The following 6 crystals that contain barium are shown with minimum optical phonon frequency, maximum zone-centre phonon frequency without LO shift and mean nearest-neighbour distance. The calculations used PET-OMat-S and were run in UPET. The mean atomic mass comes from the chemical formula, not from the calculations.

| crystal | structure | min. optical phonon at Γ (cm⁻¹) | mean atomic mass (u) | max. phonon at Γ, no LO shift (cm⁻¹) | mean nearest-neighbour distance (Å) |
|---|---|---|---|---|---|
| BaSc2SnO6 | R32 | −165.21 | 44.19 | 710 | 2.071 |
| BaHfNiO4 | I4mm | −36.49 | 62.64 | 611 | 2.095 |
| BaNiSnTe4 | I-4 | −25.52 | 117.88 | 200 | 2.749 |
| Ba2EuSi6 | P-3m1 | 62.98 | 66.13 | 406 | 2.695 |
| BaZrAl6 | P4/mmm | −105.90 | 48.81 | 265 | 2.980 |
| BaGa4Cu3 | P4/mmm | 66.58 | 75.86 | 189 | 2.665 |

A higher minimum optical phonon frequency goes with a higher mean atomic mass in most cases here. Compare Ba2EuSi6 and BaNiSnTe4. The minimum optical phonon frequency is higher for Ba2EuSi6 (62.98 cm⁻¹) than for BaNiSnTe4 (−25.52 cm⁻¹). The mean atomic mass is lower for Ba2EuSi6 (66.13 u) than for BaNiSnTe4 (117.88 u). The minimum optical phonon frequency is highest for BaGa4Cu3 (66.58 cm⁻¹) and lowest for BaSc2SnO6 (−165.21 cm⁻¹).

Negative frequencies in the table stand for imaginary ones. An imaginary frequency means the structure is not stable in this form.